For each of 9 crystals of space group P-6m2, the file records the density of states near the Fermi level, Fermi velocity and maximum zone-centre phonon frequency without LO shift as calculated with PBEsol using the unnamed plane-wave code.

<table>
<tr><th>crystal</th><th>DOS within 0.2 eV of the Fermi level (states/eV per atom)</th><th>mean Fermi velocity (×10⁵ m/s)</th><th>max. phonon at Γ, no LO shift (cm⁻¹)</th></tr>
<tr><td>Fe2SeS</td><td>0.991</td><td>2.566</td><td>328</td></tr>
<tr><td>NbRuN2</td><td>0.906</td><td>2.566</td><td>557</td></tr>
<tr><td>TiTaCu2</td><td>0.995</td><td>2.712</td><td>245</td></tr>
<tr><td>TaNbGe2</td><td>0.878</td><td>3.749</td><td>320</td></tr>
<tr><td>TaNbSi2</td><td>0.833</td><td>4.018</td><td>460</td></tr>
<tr><td>SrCdGe</td><td>0.455</td><td>4.182</td><td>196</td></tr>
<tr><td>TaWSi2</td><td>0.468</td><td>4.779</td><td>424</td></tr>
<tr><td>TiMoC2</td><td>0.397</td><td>5.739</td><td>710</td></tr>
<tr><td>InCuAg2</td><td>0.257</td><td>10.538</td><td>201</td></tr>
</table>

Of the crystals listed, SrCdGe has the lowest maximum zone-centre phonon frequency without LO shift (196 cm⁻¹) and TiMoC2 the highest (710 cm⁻¹). There is no discernible trend connecting Fermi velocity with maximum zone-centre phonon frequency without LO shift in this set.